## Results for point defects in crystals that contain tantalum: defect formation energy and density of states near the Fermi level

For 9 point defects in crystals that contain tantalum I computed the defect formation energy and density of states near the Fermi level with PBEsol in Quantum ESPRESSO 7.5. The table gives the results.

```
crystal	crystal structure	defect	defect formation energy (eV)	DOS within 0.4 eV of the Fermi level (states/eV per atom)
Hf2TaC3	P-3m1	C vacancy (next to 3 Hf and 3 Ta), cell of 23 atoms	1.316	0.24
ZrTa7C8	I4/mmm	Ta vacancy (site 3 of 3), cell of 31 atoms	5.254	0.26
Hf2Ta3C5	C2/m	C vacancy (next to 3 Hf and 3 Ta), cell of 29 atoms	0.918	0.27
TiTaNbC3	I4mm	Ti-on-Ta antisite, cell of 30 atoms	-0.505	0.32
TaSiC2	P6_3mc	C vacancy (next to 1 Si and 3 Ta), cell of 31 atoms	0.946	0.34
Ta2AlC	P6_3/mmc	B interstitial, cell of 33 atoms	1.924	0.36
Ta6O	C2/m	N interstitial, cell of 29 atoms	-2.362	0.52
TiTaAl2	Pmmm	Al-on-Ta antisite, cell of 32 atoms	-0.227	0.61
Ta3Ni2Si	Fd-3m	Ta-on-Ni antisite, cell of 24 atoms	1.907	0.85
```

The highest defect formation energy I found is that of the Ta vacancy in ZrTa7C8 (5.254 eV). The lowest defect formation energy is that of the N interstitial in Ta6O (−2.362 eV). There is no clear pattern connecting the density of states near the Fermi level with the defect formation energy in these data. All defects are neutral. Their energies are for atoms exchanged with the pure elements.